## Calculated work function, mean nearest-neighbour distance and surface energy for films with (100) faces that contain arsenic

For 17 films with (100) faces that contain arsenic, the work function, mean nearest-neighbour distance and surface energy were calculated with PBE using Quantum ESPRESSO. The values are given below.

| crystal | crystal structure | film | work function (eV) | mean nearest-neighbour distance (Å) | surface energy (J/m²) |
|---|---|---|---|---|---|
| B3AsN2(100) | C2/m | 16.2 Å | 4.761 | 1.59 | 0.2 |
| AlGa2As2N(100) | I-4m2 | 7.6 Å | 4.744 | 2.20 | 0.5 |
| Ga3In2As3N2(100) | Imm2 | 3.9 Å | 4.492 | 2.23 | 0.4 |
| HfGaNi2As(100) | I4mm | 5.7 Å | 4.364 | 2.41 | 1.5 |
| CaNi2As2(100) | I4/mmm | 8.2 Å | 4.085 | 2.45 | 0.9 |
| BaCoNiAs2(100) | I-4m2 | 4.0 Å | 4.248 | 2.46 | 0.7 |
| NbAs(100) | I4_1md | 3.5 Å | 4.832 | 2.53 | 1.7 |
| TaAsP(100) | C2/m | 12.1 Å | 4.647 | 2.57 | 1.5 |
| BaAgRhAs2(100) | I-4m2 | 4.4 Å | 4.332 | 2.59 | 0.5 |
| LaRh2As2(100) | P4/nmm | 6.5 Å | 3.923 | 2.59 | 1.0 |
| Pd2PbAs2(100) | P4/nmm | 6.6 Å | 4.338 | 2.60 | 0.5 |
| NbAs2(100) | C2/m | 8.2 Å | 4.604 | 2.64 | 1.4 |
| SrPd2As2(100) | I4/mmm | 6.7 Å | 3.886 | 2.65 | 0.8 |
| LaPd2As2(100) | I4/mmm | 6.5 Å | 3.891 | 2.65 | 1.0 |
| LaZn2InAs(100) | P4/nmm | 4.7 Å | 4.119 | 2.80 | 0.5 |
| Cs2ZrAsP(100) | Immm | 7.8 Å | 2.852 | 2.94 | 0.2 |
| BaYAs(100) | I4/mmm | 8.9 Å | 2.132 | 3.09 | 0.1 |

Work function and mean nearest-neighbour distance run roughly against each other: the crystals with a larger work function mostly have a smaller mean nearest-neighbour distance. A counterexample is given by NbAs2(100) and CaNi2As2(100). Although NbAs2(100) has the larger work function (4.604 eV against 4.085 eV), a larger mean nearest-neighbour distance is obtained for it (2.64 Å against 2.45 Å).

Likewise, for NbAs(100) and Ga3In2As3N2(100) the work function is larger for NbAs(100) (4.832 eV against 4.492 eV), while the mean nearest-neighbour distance of NbAs(100) is larger (2.53 Å against 2.23 Å). A mean work function of 3.571 eV is obtained for the 3 crystals that contain barium, compared with 4.253 eV for the others. Although the work function is nearly equal for B3AsN2(100) (4.761 eV) and AlGa2As2N(100) (4.744 eV), their mean nearest-neighbour distance differs clearly: 1.59 Å against 2.20 Å.